# Density, density of states near the Fermi level, minimum optical phonon frequency and maximum zone-centre phonon frequency without LO shift for crystals that contain iridium

I computed density, density of states near the Fermi level, minimum optical phonon frequency and maximum zone-centre phonon frequency without LO shift for 14 crystals that contain iridium with PBE, using VASP. The results are in the table.

```
crystal      structure  density (g/cm³)  DOS within 0.2 eV of the Fermi level (states/eV per atom)  min. optical phonon at Γ (cm⁻¹)  max. phonon at Γ, no LO shift (cm⁻¹)
LaIrGe3           I4mm            8.957                                                        0.3                             87.7                                   249
IrW             P4/mmm           20.574                                                        0.4                            117.7                                   149
Nb3Ir            Pm-3n           11.386                                                        0.7                            107.6                                   290
AgIrW2            Pmm2           17.676                                                        0.7                             81.4                                   216
IrRuSi2         P4/mmm           11.053                                                        0.7                             92.3                                   403
TaIr            P4/mmm           19.212                                                        0.7                            119.1                                   171
IrMoSi    half-Heusler           10.463                                                        0.7                            237.6                                   284
TaCoIrRu          Pmmm           15.759                                                        0.9                            119.3                                   205
NiIrSi    half-Heusler           10.838                                                        0.9                            182.7                                   258
CuIr             P-3m1           15.640                                                        0.9                             73.3                                   232
IrRu            P4/mmm           17.291                                                        0.9                            148.9                                   167
ScIr3       Cu3Au type           16.814                                                        1.1                            119.1                                   253
AlCoCuIr         F-43m           11.173                                                        1.1                            155.2                                   316
Co2AgIr         P4/mmm           12.723                                                        1.2                             95.1                                   228
```

Crystals with a higher maximum zone-centre phonon frequency without LO shift mostly have a lower density. Nb3Ir and LaIrGe3 go against this. Nb3Ir has the higher maximum zone-centre phonon frequency without LO shift (290 cm⁻¹ against 249 cm⁻¹), yet its density is higher: 11.386 g/cm³ against 8.957 g/cm³. For LaIrGe3 and ScIr3 the maximum zone-centre phonon frequency without LO shift is almost equal (249 cm⁻¹, 253 cm⁻¹). Their densities differ clearly, 8.957 g/cm³ and 16.814 g/cm³.